# Crystals that contain arsenic and their calculated longitudinal speed of sound, estimated Vickers hardness and formation energy

The following table reports calculated values of the longitudinal speed of sound, estimated Vickers hardness and formation energy for 7 crystals that contain arsenic, obtained at the SevenNet-l3i5 level in SevenNet.

```
crystal             longitudinal speed of sound (km/s)  estimated Vickers hardness (GPa)  formation energy (eV/atom)
In6SbAs3P2 (Pm)                                   3.90                                 3                      -0.210
Ga4SbAsP2 (Pmm2)                                  4.64                                 5                      -0.304
Al5InSb2As4 (C222)                                4.71                                 4                      -0.329
Ga2AsP (I-42d)                                    4.96                                 5                      -0.388
Al3SbAs2 (C222)                                   5.05                                 4                      -0.359
B5As4P (R3m)                                      6.75                                10                      -0.107
B6Sb3AsP2 (P31m)                                  6.75                                11                       0.135
```

The data suggest that the estimated Vickers hardness is generally higher in crystals whose longitudinal speed of sound is higher. A counterexample is provided by Al3SbAs2, whose longitudinal speed of sound is higher than that of Ga4SbAsP2 (5.05 km/s against 4.64 km/s) while its estimated Vickers hardness is lower (4 GPa against 5 GPa). The highest estimated Vickers hardness in the set belongs to B6Sb3AsP2 (11 GPa), and the lowest to In6SbAs3P2 (3 GPa). These calculations leave open whether each of the crystals can be made, and several of them have so far existed only on paper.